Crystals of space group I-4: volume per atom and density from calculation

SevenNet calculations at the SevenNet-0+D3(BJ) level supplied the volume per atom and density of the 6 crystals of space group I-4 collected here. No calculation is behind the mean atomic mass. The formula of each crystal determines it.

\begin{tabular}{lrrr}
\hline
crystal & volume per atom (Å³) & mean atomic mass (u) & density (g/cm³) \\
\hline
In2HgS4 & 25.49 & 79.8 & 5.20 \\
InCuGeSe4 & 24.81 & 81.0 & 5.42 \\
BaSrZrTiO6 & 13.54 & 46.0 & 5.64 \\
In2HgSe4 & 28.43 & 106.6 & 6.22 \\
In2HgTe4 & 34.55 & 134.4 & 6.46 \\
HfTi2SnO8 & 10.64 & 43.4 & 6.78 \\
\hline
\end{tabular}

Crystals with a larger volume per atom tend to have a higher mean atomic mass as well. The rule does not hold for every pair. In2HgS4 has a larger volume per atom than InCuGeSe4 (25.49 Å³ against 24.81 Å³), yet a lower mean atomic mass (79.8 u against 81.0 u). The 3 crystals that contain mercury have a mean volume per atom of 29.49 Å³, against 16.33 Å³ for the rest. Some of the crystals in this list exist only on paper, and calculations of this kind do not reveal which of them can be made.